## Exercise: mean nearest-neighbour distance and band gap across crystals of space group P2_1/c

Using the unnamed code with r2SCAN+rVV10, mean nearest-neighbour distance and band gap were computed for 10 crystals of space group P2_1/c, and these values make up the table below. Unlike the other columns, the mean atomic mass comes from the chemical formula, not from the calculations.

```
crystal  mean atomic mass (u)  mean nearest-neighbour distance (Å)  band gap (eV)
BiBr3                     112                                2.873          3.033
BaSnS2                     80                                2.695          2.007
RuAsS                      69                                2.328          1.025
PdSeS                      72                                2.278          0.173
FeAsS                      54                                2.235          0.852
SiS2                       31                                2.131          3.365
CrF2                       30                                1.968          1.390
Y2Si2O7                    31                                1.738          5.556
PdN2O6                     26                                1.328          1.845
HC2                         8                                1.196          2.493
```

Of all entries, Y2Si2O7 shows the largest band gap (5.556 eV), while PdSeS shows the smallest (0.173 eV). Plotted against each other, mean nearest-neighbour distance and band gap would show no clear trend in this table.